# Crystals of space group Pm: mean nearest-neighbour distances

For 18 crystals of space group Pm we calculated the mean nearest-neighbour distances with r2SCAN+rVV10, using VASP 6.6.1, and the results are collected in the following table. The mean atomic mass simply follows from each formula and does not come from the calculations.

\begin{tabular}{lrr}
\hline
crystal & mean nearest-neighbour distance (Å) & mean atomic mass (u) \\
\hline
SnPbTeSe & 2.961 & 133.12 \\
PtReTe2Se2 & 2.554 & 132.41 \\
Pt2Te2SeS & 2.553 & 126.07 \\
In3Ge2BiTe8 & 2.912 & 122.82 \\
WMo3Te7Se & 2.716 & 120.32 \\
PdReTe2Se2 & 2.552 & 117.63 \\
Hf2TeSe2S & 2.635 & 112.43 \\
Pt2Se3S & 2.459 & 109.86 \\
Ga4Tl4Se7S & 2.508 & 105.08 \\
Sn4TeSe3 & 2.783 & 104.92 \\
Sn4TeSe2S & 2.733 & 99.06 \\
Ti4Te7Se & 2.734 & 96.97 \\
Co2NiIrGe4 & 2.360 & 82.41 \\
TiNiIr2Si4 & 2.331 & 75.42 \\
Ge5Sn3Se4S4 & 2.502 & 72.71 \\
Ga2In2AsP3 & 2.427 & 67.12 \\
Al4In4Se5S3 & 2.451 & 66.14 \\
CoRuSi & 2.335 & 62.70 \\
\hline
\end{tabular}

The largest mean nearest-neighbour distance belongs to SnPbTeSe (2.961 Å). The smallest mean nearest-neighbour distance belongs to TiNiIr2Si4 (2.331 Å). On the whole, the mean nearest-neighbour distance goes up with the mean atomic mass: where the mean atomic mass is higher, the mean nearest-neighbour distance tends to be larger too. Not every pair fits. Pt2Te2SeS has a mean atomic mass of 126.07 u and Sn4TeSe3 one of 104.92 u, so the mean atomic mass of Pt2Te2SeS is higher, but the mean nearest-neighbour distance of Pt2Te2SeS is smaller: 2.553 Å, compared with 2.783 Å for Sn4TeSe3.